Minimum optical phonon frequency, volume per atom and Young's modulus for crystals of space group Pmmm that contain germanium

The table below covers 9 crystals of space group Pmmm that contain germanium. For each one it gives the minimum optical phonon frequency, volume per atom and Young's modulus as I computed them with MACE-MPA-0 in MACE 0.3.16.

```
crystal      min. optical phonon at Γ (cm⁻¹)  volume per atom (Å³)  Young's modulus (GPa)
Ge2Pb2Te3Se                          −132.10                 30.35                   61.7
CoNiSiGe                              −49.70                 11.67                   70.3
Ca3GeSe4                             −113.39                 25.83                   78.7
Ti2SiGe                                59.12                 15.46                   97.5
ZrNbSiGe                              −60.77                 17.45                  147.3
Ta2SiGe                               −81.05                 16.34                  185.3
ZrGeO4                                 47.06                 11.66                  235.4
HfGeSn2O8                              70.99                 11.97                  236.9
NbWMo2Ge8                              86.47                 15.81                  270.0
```

I get the largest volume per atom for Ge2Pb2Te3Se, 30.35 Å³, and the smallest volume per atom for ZrGeO4, 11.66 Å³. Crystals with a larger volume per atom mostly have a lower minimum optical phonon frequency, though not in every case.

It doesn't hold for every pair. For NbWMo2Ge8 I get a volume per atom of 15.81 Å³ and a minimum optical phonon frequency of 86.47 cm⁻¹, for CoNiSiGe a volume per atom of 11.67 Å³ and a minimum optical phonon frequency of −49.70 cm⁻¹, so NbWMo2Ge8 has the larger volume per atom but its minimum optical phonon frequency is higher. CoNiSiGe and ZrGeO4 are a good example that a similar volume per atom doesn't mean a similar minimum optical phonon frequency. The volume per atom values are 11.67 Å³ and 11.66 Å³, the minimum optical phonon frequency values −49.70 cm⁻¹ and 47.06 cm⁻¹. In the table I list imaginary frequencies as negative numbers, so any negative entry means the structure is not stable in this form. Whether all of these crystals can be made is not something these calculations show. Some of them exist only on paper.